Films that contain oxygen: calculated minimum direct gap and electron affinity

Using GPAW 26.7.0, I obtained the minimum direct gap and electron affinity of 7 films that contain oxygen at the PBE0@PBE level. These calculated values are listed in the table. I took the crystal structures from earlier relaxations performed with PBEsol.

```
crystal         crystal structure    film  minimum direct gap (eV)  electron affinity (eV)
Li4TaAlO6(010)               Amm2  15.5 Å                      6.2                    0.89
Si2N2O(110)                Cmc2_1   9.4 Å                      6.1                    2.17
Al2O3(11-20)                  R-3   7.2 Å                      6.1                    2.88
MgGeO3(001)                  C2/c  10.2 Å                      5.2                    2.92
MgWO4(001)                   P2/c   9.9 Å                      5.9                    3.05
MgZnO2(11-20)                R-3m   7.5 Å                      3.3                    3.15
HfSiO4(110)                 F-43m   8.7 Å                      3.3                    4.27
```

Crystals with a larger electron affinity tend to have a smaller minimum direct gap, although the trend is not strict. I find a departure from this tendency in MgWO4(001) and MgGeO3(001). The electron affinity is 3.05 eV for MgWO4(001) and 2.92 eV for MgGeO3(001), so it is larger for MgWO4(001), yet the minimum direct gap of MgWO4(001), 5.9 eV, is larger than the 5.2 eV of MgGeO3(001). The electron affinity ranges from 0.89 eV for Li4TaAlO6(010) to 4.27 eV for HfSiO4(110).